**Computed formation energy and mean nearest-neighbour distance of crystals that contain hafnium**

We calculated formation energy and mean nearest-neighbour distance for 16 crystals that contain hafnium with r2SCAN in VASP, and the results are collected in the table below.

```
crystal        structure  formation energy (eV/atom)  mean nearest-neighbour distance (Å)
HfCl2           fluorite                       −0.95                                 2.69
ZrHfGeO6            P3m1                       −2.87                                 2.09
HfNb3N4             Imm2                       −1.49                                 2.21
ZrHfTiSe6           P3m1                       −1.07                                 2.63
HfInAu      half-Heusler                       −0.52                                 2.78
HfSiGeSnO8          Cmmm                       −2.53                                 1.86
Hf4Ni7Ge6          Im-3m                       −0.59                                 2.52
NaLaHf2O6          Fm-3m                       −3.52                                 2.21
HfTi5N6             C2/m                       −1.97                                 2.10
HfTi3N4            Pm-3m                       −1.95                                 2.16
HfNbAlN3           P-3m1                       −1.45                                 2.13
HfSi2PbO8             P3                       −2.52                                 1.68
CaZrHfPbO6         F-43m                       −3.14                                 2.22
HfVSi             P4/nmm                       −0.78                                 2.59
HfTiCl6            Fm-3m                       −1.86                                 2.45
Hf2CN                R3m                       −1.19                                 2.13
```

- The formation energy is highest for HfInAu, at −0.52 eV/atom, and lowest for NaLaHf2O6, at −3.52 eV/atom.
- In most cases a larger mean nearest-neighbour distance goes along with a higher formation energy.
- NaLaHf2O6 and HfTi5N6 are a case where it does not hold. NaLaHf2O6 has 2.21 Å for mean nearest-neighbour distance and HfTi5N6 has 2.10 Å, yet the formation energy of NaLaHf2O6 is lower, at −3.52 eV/atom against −1.97 eV/atom.
- Look at ZrHfGeO6 and HfNbAlN3: with mean nearest-neighbour distance at 2.09 Å and 2.13 Å they are close, yet the formation energy is −2.87 eV/atom for one and −1.45 eV/atom for the other.